# Calculated band gaps of crystals that contain selenium

Calculations with PBE+D3 in GPAW 26.7.0 gave the band gaps listed here for 15 crystals that contain selenium. Before these calculations, the crystal structures were relaxed with PBE. The mean atomic mass came from the formula, not from the calculations.

```
crystal     structure  mean atomic mass (u)  band gap (eV)
Hg4Te2SeS          Pm                   146          0.000
Hg4TeSeS2        P3m1                   134          0.000
CdHgTeSe         P3m1                   130          0.000
CdHgTeSe          R3m                   130          0.000
Cd2TeSe          P3m1                   108          0.174
InAuSeS           R3m                   106          0.000
ZnCd2TeSe2       P3m1                    96          0.526
InCuSe2         I-42d                    84          0.000
InCuSe2        Pmn2_1                    84          0.000
BaSeS              Cc                    83          1.067
Zn4Te2SeS          Pm                    78          0.374
Al5AgSe8        F-43m                    62          0.351
Mg4Te2SeS          Pm                    58          1.565
BeSe         P4_2/mnm                    44          3.931
Zn2Be2SeS3       P3m1                    40          2.029
```

Where the band gap was larger, the mean atomic mass was usually lower. A counterexample was Cd2TeSe compared with InCuSe2 (I-42d). Its band gap of 0.174 eV exceeded the 0.000 eV of InCuSe2 (I-42d), but its mean atomic mass of 108 u was higher than the 84 u of InCuSe2 (I-42d).